## Films that contain antimony compared by surface energy, mean nearest-neighbour distance, ionisation energy and band gap

We calculated the surface energy, mean nearest-neighbour distance, ionisation energy and band gap of 11 films that contain antimony with PBEsol, using the unnamed plane-wave code, and collected the results in the table below.

| crystal | crystal structure | film | surface energy (J/m²) | mean nearest-neighbour distance (Å) | ionisation energy (eV) | band gap (eV) |
|---|---|---|---|---|---|---|
| NaCdSb(010) | Pnma | 9.4 Å | 0.42 | 2.9227 | 3.8 | 0.311 |
| SrZn2Sb2(11-20) | P-3m1 | 9.0 Å | 0.50 | 2.7647 | 3.8 | 0.731 |
| Ga3In2Sb5(11-20) | R3m | 4.4 Å | 0.40 | 2.6604 | 4.8 | 0.993 |
| AlGaInSb3(100) | Imm2 | 4.4 Å | 0.45 | 2.6478 | 4.9 | 0.909 |
| GaAlSb2(110) | I-42d | 13.0 Å | 0.61 | 2.6437 | 4.7 | 0.543 |
| Al5SbAs3P(11-20) | R3m | 8.1 Å | 0.72 | 2.4319 | 5.2 | 0.851 |
| Ga2InB2Sb5(11-20) | R3m | 8.2 Å | 0.38 | 2.4211 | 4.6 | 0.214 |
| AlGa4SbAs4(010) | Cm | 4.1 Å | 0.55 | 2.4204 | 5.2 | 1.474 |
| Ga4BSb2As3(11-20) | R3m | 8.0 Å | 0.61 | 2.3829 | 4.7 | 0.491 |
| InBSbN(11-20) | R3m | 3.6 Å | 0.49 | 1.7820 | 4.8 | 1.345 |
| SbPO4(010) | P2_1/m | 14.6 Å | 0.17 | 1.6483 | 6.8 | 3.678 |

There is a tendency for a higher ionisation energy to come with a larger band gap, with some exceptions. The trend does not hold for Al5SbAs3P(11-20) and InBSbN(11-20). The ionisation energy is 5.2 eV for Al5SbAs3P(11-20) and 4.8 eV for InBSbN(11-20), while the band gap is 0.851 eV for Al5SbAs3P(11-20), which is smaller than the 1.345 eV of InBSbN(11-20). A further exception shows up for Ga4BSb2As3(11-20) and SrZn2Sb2(11-20). With 4.7 eV against 3.8 eV, Ga4BSb2As3(11-20) has the higher ionisation energy of the two, while its band gap (0.491 eV) is smaller than that of SrZn2Sb2(11-20) (0.731 eV). For the band gap, the range runs from 0.214 eV for Ga2InB2Sb5(11-20) up to 3.678 eV for SbPO4(010).